# Band gaps for a set of crystals of space group P3m1 that contain selenium

The following values of band gaps were calculated for 10 crystals of space group P3m1 that contain selenium with LDA, using FLEUR MaX-R8.1. The crystal structures had been relaxed beforehand with PBEsol. No calculation is involved in the mean atomic mass, which is determined by the formula.

```
crystal     band gap (eV)  mean atomic mass (u)
ZnHgSe2             0.000                 106.0
HgCdSe2             0.000                 117.7
CdHg2Se3            0.000                 125.1
InAgSe2             0.000                  95.2
CuSbSe2             0.000                  85.8
MgHgSe2             0.154                  95.7
Zn6TeSe3S2          0.191                  68.4
ZnCdSe2             0.512                  83.9
Cd4Pb2SeS5          0.829                  91.9
MgZn3Se2S2          1.361                  55.3
```

Averaged over the 3 crystals that contain sulfur, the band gap is 0.794 eV, against 0.095 eV for the rest. Across the table, the mean atomic mass generally falls as the band gap rises. The tendency does not hold for MgHgSe2 and CuSbSe2. The band gap of MgHgSe2 is larger, 0.154 eV against 0.000 eV, but its mean atomic mass, 95.7 u, is higher than that of CuSbSe2, 85.8 u.